## Point defects in crystals that contain magnesium: change in volume per atom and maximum gap near the Fermi level

Listed below are 10 point defects in crystals that contain magnesium with their change in volume per atom and maximum gap near the Fermi level, as obtained from LDA calculations in Quantum ESPRESSO.

```
crystal   crystal structure                                          defect  change in volume (%)  max. gap near the Fermi level (eV)
MgF2                 rutile  25% O, −2.4% biaxial strain in the (001) plane                  1.28                                5.47
Mg2TiO4              P4_122                      Cl-doped, cell of 28 atoms                  3.65                                3.49
MgO               rock salt                                           25% F                 12.53                                3.11
MgGa2O4              spinel                      In-doped, cell of 28 atoms                  3.76                                2.72
Mg2ZnO3               P-3m1                                        12.5% Al                  0.64                                2.65
MgS                  P6_3mc                      Hg-doped, cell of 32 atoms                  0.73                                2.51
MgZn4S5                 R3m                                           20% I                 11.10                                1.31
MgZnO2                  R3m                      Ag-doped, cell of 32 atoms                  1.79                                0.94
MgBi2O6            P4_2/mnm                                          25% As                 -6.77                                0.94
Mg3Zn5O8                 Pm                                          20% Ga                  1.95                                0.93
```

The largest change in volume per atom in the table belongs to MgO with 25% F (12.53 %), the smallest change in volume per atom to MgBi2O6 with 25% As (-6.77 %). No clear relation between maximum gap near the Fermi level and change in volume per atom is seen in this table. For MgBi2O6 with 25% As and Mg3Zn5O8 with 20% Ga, the maximum gap near the Fermi level is 0.94 eV and 0.93 eV respectively, nearly the same, whereas the change in volume per atom is -6.77 % and 1.95 %.